Calculated minimum direct gap and lattice parameter a of crystals of space group P4/nmm

For 7 crystals of space group P4/nmm, the table gives minimum direct gap and lattice parameter a. The values come from LDA calculations run in ABINIT 10.8.3. The mean atomic mass is not a calculated result. It follows from the formula.

| crystal | minimum direct gap (eV) | a (Å) | mean atomic mass (u) |
|---|---|---|---|
| LiBeP | 1.546 | 3.545 | 16 |
| LiBeAs | 1.310 | 3.672 | 30 |
| LiBeSb | 0.873 | 3.978 | 46 |
| KCdP | 0.599 | 4.349 | 61 |
| KCdAs | 0.180 | 4.446 | 75 |
| BaIF | 3.663 | 4.564 | 94 |
| PbIF | 1.523 | 4.130 | 118 |

The largest lattice parameter a in the table belongs to BaIF, at 4.564 Å, and the smallest to LiBeP, at 3.545 Å. Crystals with a higher mean atomic mass mostly have a larger lattice parameter a as well. The trend does not hold for PbIF and KCdAs. Although the mean atomic mass of PbIF is higher (118 u versus 75 u), its lattice parameter a is smaller (4.130 Å versus 4.446 Å). LiBeP 3.545 Å, LiBeAs 3.672 Å, LiBeSb 3.978 Å: one element steps down its group, and the lattice parameter a goes up with each step.